## Crystals that contain chromium and their computed maximum atomic spin moment, formation energy and volume per atom

We computed maximum atomic spin moment, formation energy and volume per atom with PBE in VASP for 11 crystals that contain chromium, and the table gives the results. The mean atomic mass simply comes from the formula and is not an output of the calculations.

| crystal | structure | max. spin moment of an atom (μB) | mean atomic mass (u) | formation energy (eV/atom) | volume per atom (Å³) |
|---|---|---|---|---|---|
| NbCr2Ru3B3 | Pmma | 0.23 | 59 | -0.34 | 11.1 |
| Ti6CrSiC4 | P-6m2 | 2.49 | 35 | -0.69 | 12.2 |
| Cr3Au3C | Fd-3m | 2.55 | 108 | 0.77 | 14.6 |
| TaCrS2O2 | Cmmm | 2.69 | 55 | -1.45 | 14.6 |
| La2TiCrCo15 | R3m | 1.81 | 66 | -0.06 | 13.3 |
| SrCrGa3 | P2_1/m | 3.38 | 70 | -0.17 | 21.5 |
| CaZn6CrAl3 | P6_3/mmc | 2.63 | 51 | -0.05 | 17.5 |
| Cr2CoMoB3 | Cmcm | 0.00 | 42 | -0.43 | 9.2 |
| Cr3Ni20B6 | Fm-3m | 2.67 | 48 | -0.22 | 9.9 |
| NbCrSiC | P4/mmm | 1.86 | 46 | 0.21 | 13.0 |
| VCrC | P2_12_12 | 0.00 | 38 | -0.31 | 10.3 |

For the volume per atom, the extremes are SrCrGa3 (21.5 Å³) and Cr2CoMoB3 (9.2 Å³). There is a clear tendency in the table for a larger maximum atomic spin moment to come with a larger volume per atom. The tendency does not hold for Cr3Ni20B6 compared with La2TiCrCo15. Although the maximum atomic spin moment of Cr3Ni20B6 is larger, at 2.67 μB against 1.81 μB, its volume per atom of 9.9 Å³ is smaller than the 13.3 Å³ of La2TiCrCo15. Compare CaZn6CrAl3 and Cr3Ni20B6: almost equal in maximum atomic spin moment (2.63 μB against 2.67 μB), but well apart in volume per atom (17.5 Å³ against 9.9 Å³).